The table below lists the mean nearest-neighbour distance and formation energy of 10 crystals that contain tantalum, calculated with PBE in VASP.

| crystal | mean nearest-neighbour distance (Å) | formation energy (eV/atom) |
|---|---|---|
| Ti2TaNbSi4 (Pmmm) | 2.58 | -0.401 |
| Ta2WMoP4 (Pm) | 2.48 | -0.652 |
| Zr3TaC4 (R-3m) | 2.31 | -0.877 |
| Ta2NbC3 (C2/m) | 2.23 | -0.641 |
| NaTa2O6 (Fd-3m) | 2.13 | -2.394 |
| TaAgO3 (R3c) | 2.08 | -2.002 |
| Lu3TaO7 (Cmcm) | 2.07 | -3.433 |
| Ta2Nb2VMoN6 (P-6) | 2.07 | -0.909 |
| KLiTa2O6 (R3) | 2.02 | -2.653 |
| TaV4CrO12 (Cmmm) | 1.92 | -2.405 |

In general, where the formation energy is higher, the mean nearest-neighbour distance is larger too, with some exceptions. Ta2Nb2VMoN6 does not fit this tendency. Its formation energy is higher than that of NaTa2O6 (-0.909 eV/atom against -2.394 eV/atom), yet its mean nearest-neighbour distance is smaller (2.07 Å against 2.13 Å). Looking at the mean nearest-neighbour distance, TaV4CrO12 is at the low end of the table with 1.92 Å and Ti2TaNbSi4 at the high end with 2.58 Å.